**The maximum shift of a host atom, defect formation energy and maximum gap near the Fermi level of point defects in crystals that contain aluminium**

Here we turn to 7 point defects in crystals that contain aluminium, whose maximum shift of a host atom, defect formation energy and maximum gap near the Fermi level were calculated with PBEsol. All calculations were made in Quantum ESPRESSO, and the table below sets out the results.

\begin{tabular}{lrrrrr}
\hline
crystal & crystal structure & defect & max. shift of a host atom (Å) & defect formation energy (eV) & max. gap near the Fermi level (eV) \\
\hline
Al6AsP5 & P-4m2 & As-on-P antisite (site 3 of 3), cell of 48 atoms & 0.1 & 0.322 & 1.302 \\
SrAl2B2O7 & R32 & Al vacancy, cell of 35 atoms & 0.9 & 12.904 & 4.097 \\
Al2Ga3InN6 & R3 & N vacancy (site 1 of 4), cell of 23 atoms & 0.1 & 4.168 & 2.019 \\
Al3InO6 & R3 & Al vacancy (site 1 of 3), cell of 39 atoms & 0.4 & 11.828 & 3.359 \\
Al2GaN3 & P3m1 & N vacancy (next to 1 Al and 3 Ga), cell of 23 atoms & 0.1 & 3.815 & 1.708 \\
YAlO3 & Imma & Al-on-Y antisite, cell of 40 atoms & 0.5 & 3.647 & 4.311 \\
LiAlO2 & P4\_12\_12 & Al vacancy, cell of 31 atoms & 0.3 & 13.193 & 4.188 \\
\hline
\end{tabular}

On the whole, the maximum gap near the Fermi level is larger where the maximum shift of a host atom is larger. This is a tendency, not a strict law. Exceptions exist, and the Al vacancy in SrAl2B2O7 and the Al-on-Y antisite in YAlO3 provide one. Although the Al vacancy in SrAl2B2O7 has the larger maximum shift of a host atom of the two, 0.9 Å against 0.5 Å, its maximum gap near the Fermi level of 4.097 eV is smaller than that of the Al-on-Y antisite in YAlO3, 4.311 eV. It is useful to split the table. The 4 crystals that contain oxygen average 0.5 Å in maximum shift of a host atom, while the others average 0.1 Å. Here the defects carry no charge, and atoms added or removed are exchanged with the pure elements.